For 14 crystals of space group Cmm2, we calculated the formation energy and mean nearest-neighbour distance with r2SCAN, using VASP. The results are collected in the table that follows. The mean atomic mass in the table is not a result of the calculations. It follows directly from the chemical formula.

```
crystal      formation energy (eV/atom)  mean atomic mass (u)  mean nearest-neighbour distance (Å)
Zr2HfTa5Si4                      −0.661                 114.8                               2.6485
Zr2Ta5NbSi4                      −0.639                 107.7                               2.6349
Hf2WMoSi8                        −0.300                  71.8                               2.6197
Nb2Cd3Sb2P2                       0.031                  92.1                               2.5448
Ti2VWS8                          −1.025                  48.9                               2.3329
Mg3Be3Cd2S8                      −1.204                  36.3                               2.2888
FeCu3Se2S2                       −0.343                  58.6                               2.2784
Zr3HfGe2C2                       −0.234                  77.7                               2.2364
Si3Ge2PbC2                        0.454                  57.6                               2.1054
Mg2BiSb3O12                      −1.874                  45.3                               1.9976
TaVW2O8                          −2.419                  60.6                               1.9556
TiIrW2O8                         −2.090                  61.3                               1.9505
HfTiV2O8                         −3.106                  38.0                               1.8923
MgCdB4H16                        −0.125                   8.9                               1.2920
```

The mean nearest-neighbour distance ranges from 1.2920 Å for MgCdB4H16 up to 2.6485 Å for Zr2HfTa5Si4. As a rule of thumb, the mean nearest-neighbour distance follows the mean atomic mass here. A crystal whose mean atomic mass is higher mostly has a mean nearest-neighbour distance that is larger.

The tendency does not hold everywhere. Compared with Mg3Be3Cd2S8, TiIrW2O8 has a higher mean atomic mass (61.3 u against 36.3 u) but a smaller mean nearest-neighbour distance (1.9505 Å against 2.2888 Å). Another case of this kind involves Zr3HfGe2C2 and Ti2VWS8. With a higher mean atomic mass of 77.7 u against 48.9 u for Ti2VWS8, Zr3HfGe2C2 might be expected to follow the tendency, yet its mean nearest-neighbour distance of 2.2364 Å is smaller than the 2.3329 Å found for Ti2VWS8.